We calculated the lattice parameter c and elastic constant C44 of 10 crystals of space group I422 with PET-OMAD-S in UPET. The table collects the results.

| crystal | c (Å) | C44 (GPa) |
|---|---|---|
| Na4MgCd | 5.732 | 7 |
| AuRhPb4 | 5.702 | 15 |
| In4CuAg | 5.381 | 12 |
| Na4MgCu | 5.301 | 7 |
| Al4CuRu | 5.171 | 42 |
| Hf4ZnSi | 5.114 | 73 |
| Al4CuIr | 5.035 | 21 |
| ZnAl4Pt | 5.028 | 23 |
| Ta4BC | 4.900 | 145 |
| ZnAl4Cu | 4.894 | 32 |

Where the lattice parameter c is larger, the elastic constant C44 is mostly lower. Compared with Na4MgCu, AuRhPb4 has the larger lattice parameter c (5.702 Å against 5.301 Å), yet its elastic constant C44 is higher, at 15 GPa against 7 GPa. Ta4BC and ZnAl4Cu have nearly the same lattice parameter c (4.900 Å and 4.894 Å) but clearly different values of elastic constant C44 (145 GPa and 32 GPa).